For 8 crystals with the Heusler structure, we calculated the lattice parameter a and density with PBE in SIESTA, and the results are collected in the table below. The mean atomic mass is not a calculated quantity but follows directly from the chemical formula. Compared with measurement, PBE usually yields slightly larger volumes and hence slightly lower densities.

```
crystal   a (Å)  density (g/cm³)  mean atomic mass (u)
Li2InPb  6.9867            6.542                    84
Y2CuAu   7.0539            8.295                   110
LiZnPd2  6.0496            8.555                    71
LiCuPd2  6.0083            8.676                    71
InNi2Ge  6.1391            8.751                    76
Ni2CuAg  5.9177            9.256                    72
Al2CoIr  5.9058            9.839                    76
CuAgPd2  6.2567           10.421                    96
```

At 7.0539 Å, the lattice parameter a of Y2CuAu is the largest in the table. That of Al2CoIr, 5.9058 Å, is the smallest. With few exceptions, the lattice parameter a is larger where the mean atomic mass is higher. Exceptions do occur. Al2CoIr has a higher mean atomic mass than LiZnPd2 (76 u against 71 u), yet its lattice parameter a is smaller (5.9058 Å against 6.0496 Å).